I ran PET-OMat-S calculations in UPET 0.3.1 on 10 point defects in crystals that contain zirconium, and the table below collects their change in volume per atom and distance to the site's neighbours.

```
crystal     crystal structure                      defect  change in volume (%)  mean distance to neighbours (Å)
ZrHf                     R-3m                      25% Sc                 0.435                           3.1876
ZrAl3                  I4/mmm                    8.33% Hg                 2.453                           2.9585
SrZrO3                   Pnma                    12.5% Na                -0.421                           2.8386
Zr3C2                     R3m                    12.5% Si                 4.214                           2.5275
ZrIr2MoSi2             Pmn2_1  Ni-doped, cell of 24 atoms                -0.999                           2.4166
ZrNbN2                   Pmma                       25% O                 0.741                           2.3153
ZrHf7N8                 P-6m2                     12.5% C                 1.041                           2.2651
ZrHf3Ti2N6               C2/m   V-doped, cell of 24 atoms                -0.363                           2.2178
ZrHf3O8                  Pmm2                     12.5% N                 1.044                           2.1056
ZrO2                 P4_2/nmc  Au-doped, cell of 48 atoms                 2.190                           2.0004
```

There is no evident trend connecting the distance to the site's neighbours with the change in volume per atom in these data. Zr3C2 with 12.5% Si has the largest change in volume per atom here (4.214 %), while Ni-doped ZrIr2MoSi2 has the smallest (-0.999 %).